In VASP 6.6.1, we ran PBE calculations on 16 crystals of space group Pm-3n. The table holds the resulting densities. The mean atomic mass in the table is not a result of the calculations. It follows directly from the chemical formula. With PBE, calculated volumes tend to be slightly larger than measured ones, which makes the densities slightly too low.

| crystal | density (g/cm³) | mean atomic mass (u) |
|---|---|---|
| GaF3 | 5.63 | 32 |
| Cd | 8.00 | 112 |
| Mo | 9.93 | 96 |
| Ti | 4.55 | 48 |
| Mo3Si | 8.87 | 79 |
| Cl | 2.81 | 35 |
| Li | 0.57 | 7 |
| Pt | 20.00 | 195 |
| HfC3 | 9.15 | 54 |
| RuB3 | 6.74 | 33 |
| CuW3 | 16.75 | 154 |
| Co | 9.24 | 59 |
| Te | 7.27 | 128 |
| NaCl3 | 2.54 | 32 |
| As | 6.33 | 75 |
| Ba | 3.51 | 137 |

The density ranges from 0.57 g/cm³ for Li to 20.00 g/cm³ for Pt. Crystals with a higher density tend to have a higher mean atomic mass as well. HfC3 and Ba go against this tendency. The density is 9.15 g/cm³ for HfC3 and 3.51 g/cm³ for Ba, so it is higher for HfC3, but the mean atomic mass of HfC3 is lower: 54 u compared with 137 u. Ba is less dense than HfC3 although its atoms are heavier. The reason is that they take up more room, 64.93 Å³ per atom against 9.73 Å³, and density is the mean atomic mass divided by the volume per atom. Comparing Co with Te gives another case of this kind. Of the two, Co has the higher density (9.24 g/cm³, compared with 7.27 g/cm³), yet its mean atomic mass (59 u) is lower than that of Te (128 u). Why is Te less dense than Co when its atoms are heavier? They take up more room: 29.13 Å³ per atom for Te and 10.59 Å³ for Co. With density equal to mean atomic mass over volume per atom, this accounts for the difference.